Listed here are band gaps for 13 crystals of space group Cmmm. They were obtained from calculations with VASP at the SCAN level. Structures were taken from a prior relaxation with LDA. The mean atomic mass requires no calculation beyond the formula of each crystal.

| crystal | mean atomic mass (u) | band gap (eV) |
|---|---|---|
| SnSiO4 | 35.1 | 3.1 |
| ZrSnO4 | 45.7 | 2.9 |
| Ta2O5 | 63.1 | 2.6 |
| HfTi2Pb3O9 | 69.3 | 2.5 |
| HfGeO4 | 52.5 | 2.3 |
| ZrGeO4 | 38.0 | 2.0 |
| TiSiO4 | 23.3 | 1.6 |
| Mg6ZnCdSe8 | 59.7 | 0.7 |
| HfTi2VO8 | 37.8 | 0.0 |
| Nb2S5 | 49.4 | 0.0 |
| TiSi | 38.0 | 0.0 |
| AgAuSb2 | 137.1 | 0.0 |
| HfSi | 103.3 | 0.0 |

A mean band gap of 2.1 eV is found for the 8 crystals that contain oxygen, and one of 0.1 eV for the rest. In these data the band gap is not a useful indicator of the mean atomic mass.